**Exercise: comparing minimum direct gap, lattice parameter a and shear modulus across crystals of space group I-42d**

We start from a table of 6 crystals of space group I-42d. The columns give the minimum direct gap, lattice parameter a and shear modulus, which were obtained from PBEsol calculations run in GPAW.

```
crystal  minimum direct gap (eV)  a (Å)  shear modulus (GPa)
MgCdSe2                      1.5   5.99                15.12
AlAgTe2                      1.1   6.27                17.82
AlAgSe2                      1.1   5.91                17.91
AlAgS2                       1.8   5.63                20.92
Al2GeSe                      1.3   5.73                30.44
MgSiN2                       3.6   4.62                94.95
```

Here the two properties run against each other: where the lattice parameter a is larger, the shear modulus is usually lower. Compare AlAgTe2 and MgCdSe2. AlAgTe2 has the larger lattice parameter a, 6.27 Å against 5.99 Å. But its shear modulus, 17.82 GPa, is higher than the 15.12 GPa of MgCdSe2. A simple case is AlAgS2 20.92 GPa, AlAgSe2 17.91 GPa, AlAgTe2 17.82 GPa. Moving down the group, the shear modulus decreases at every step.